## Screening of crystals of space group I4/mmm that contain oxygen: shear modulus, minimum optical phonon frequency and minimum direct gap

This table reports calculated shear modulus, minimum optical phonon frequency and minimum direct gap for 12 crystals of space group I4/mmm that contain oxygen. All values come from PBEsol calculations performed in the unnamed plane-wave code.

\begin{tabular}{lrrr}
\hline
crystal & shear modulus (GPa) & min. optical phonon at Γ (cm⁻¹) & minimum direct gap (eV) \\
\hline
Sr2SiO4 & 84 & 145.25 & 4.56 \\
K2La2Si3O10 & 71 & 76.58 & 3.37 \\
Ba3Lu2O6 & 41 & 50.52 & 2.55 \\
Sr3Al2O6 & 74 & 98.66 & 2.27 \\
Ba3Sc2O6 & 48 & 67.57 & 2.08 \\
Bi2SeO2 & 34 & 52.67 & 1.44 \\
Ca4P2O & 47 & 103.05 & 1.38 \\
Ba2Ca3As2O2 & 29 & 48.45 & 1.10 \\
Ca4Sb2O & 35 & 75.35 & 1.10 \\
Ca4Bi2O & 32 & 59.64 & 1.03 \\
Ba3Bi2O6 & 33 & 24.00 & 0.94 \\
Ba8As4H2O & 20 & -148.66 & 0.56 \\
\hline
\end{tabular}

The minimum optical phonon frequency ranges from -148.66 cm⁻¹ for Ba8As4H2O to 145.25 cm⁻¹ for Sr2SiO4. The data suggest a general tendency: where the shear modulus is higher, the minimum optical phonon frequency is usually higher too. An exception is K2La2Si3O10. Its shear modulus (71 GPa) is higher than that of Ca4P2O (47 GPa), yet its minimum optical phonon frequency, 76.58 cm⁻¹, is lower than the 103.05 cm⁻¹ of Ca4P2O.

Negative entries in the phonon frequency table represent imaginary frequencies. Their presence shows that the structure is not stable in the form considered.